Calculated values: mean nearest-neighbour distance and surface energy of films that contain nickel

Calculations with PET-OMat-S in UPET 0.3.1 supplied the mean nearest-neighbour distance and surface energy of the 8 films that contain nickel shown in the table.

| crystal | crystal structure | film | mean nearest-neighbour distance (Å) | surface energy (J/m²) |
|---|---|---|---|---|
| Fe2Co5Ni2Si(110) | P4/mmm | 6.9 Å | 2.369 | 2.24 |
| CoNiCu(11-20) | P3m1 | 3.8 Å | 2.370 | 2.19 |
| TiNi4Mo(110) | C2/m | 7.5 Å | 2.465 | 2.57 |
| LaNiPtSi2(100) | I4mm | 4.2 Å | 2.488 | 1.25 |
| NiCu3(110) | Pmmm | 6.1 Å | 2.490 | 1.60 |
| Fe2NiPt(110) | Pmmm | 6.4 Å | 2.505 | 1.90 |
| Sc2Ni2SnTe(11-20) | R3m | 6.4 Å | 2.566 | 1.23 |
| La2Ni2Sn(100) | P4/mbm | 11.2 Å | 2.707 | 0.92 |

TiNi4Mo(110) shows the highest surface energy in the table (2.57 J/m²), while La2Ni2Sn(100) shows the lowest surface energy (0.92 J/m²). Where the mean nearest-neighbour distance is larger, the surface energy is usually lower. Fe2NiPt(110) has a larger mean nearest-neighbour distance than LaNiPtSi2(100) (2.505 Å against 2.488 Å), yet its surface energy is higher, at 1.90 J/m² against 1.25 J/m².